**Calculated maximum gap near the Fermi level, maximum atomic spin moment and distance to the site's neighbours of point defects in crystals that contain oxygen**

For 9 point defects in crystals that contain oxygen, the maximum gap near the Fermi level, maximum atomic spin moment and distance to the site's neighbours were computed with r2SCAN+D3(BJ)-ATM using the unnamed code, and the results are given in the table.

```
crystal	crystal structure	defect	max. gap near the Fermi level (eV)	max. spin moment of an atom (μB)	mean distance to neighbours (Å)
CaMoO4	I4_1/a	V-doped, cell of 48 atoms	3.532	0.2	1.7204
ZrO2	P4_2/nmc	Ru-doped, cell of 48 atoms	0.781	1.3	1.9662
LiNbO3	R3c	Hf-doped, cell of 40 atoms	3.318	0.3	2.0915
BeO	P4_2/mnm	Sb-doped, cell of 64 atoms	1.941	0.2	2.1808
MgWO4	P2/c	Ag-doped, cell of 24 atoms	2.064	0.5	2.2115
Ta2O5	Cmmm	Y-doped, cell of 28 atoms	2.536	0.3	2.2256
MgO	rock salt	Pt-doped, cell of 54 atoms	1.739	1.3	2.2318
ThO2	I4/mmm	F-doped, −2% biaxial strain in the (001) plane, cell of 24 atoms	4.651	0.0	2.4671
CaO	rock salt	Ge-doped, cell of 54 atoms	1.492	0.8	2.6434
```

As a rule, though with some exceptions, the maximum atomic spin moment is smaller for crystals whose maximum gap near the Fermi level is larger. The tendency does not hold for Hf-doped LiNbO3 and Sb-doped BeO: Hf-doped LiNbO3 has the larger maximum gap near the Fermi level of the two, 3.318 eV against 1.941 eV, but its maximum atomic spin moment, 0.3 μB, is larger than that of Sb-doped BeO, 0.2 μB. Among these crystals, F-doped ThO2 shows the largest maximum gap near the Fermi level (4.651 eV), while Ru-doped ZrO2 shows the smallest (0.781 eV).